Volume per atom and bulk modulus of crystals of space group C2/m

For 8 crystals of space group C2/m, the volume per atom and bulk modulus were calculated with PBEsol in VASP and are given in the table.

| crystal | volume per atom (Å³) | bulk modulus (GPa) |
|---|---|---|
| Rb2LuYMg8Sb8 | 28.97 | 41.45 |
| Cs2CuAgO2 | 27.29 | 22.04 |
| GeSn | 22.54 | 64.26 |
| Na3LuY2S6 | 21.78 | 49.67 |
| TaP2 | 15.58 | 176.88 |
| LuYO3 | 12.91 | 156.24 |
| AlCu3Rh2O6 | 10.99 | 183.64 |
| Sc4GaN5 | 10.88 | 216.26 |

Crystals with a larger volume per atom mostly have a lower bulk modulus. Rb2LuYMg8Sb8 goes against this: its volume per atom is larger than that of Cs2CuAgO2 (28.97 Å³ against 27.29 Å³), yet its bulk modulus is higher (41.45 GPa against 22.04 GPa). Bulk modulus ranges from 22.04 GPa for Cs2CuAgO2 to 216.26 GPa for Sc4GaN5.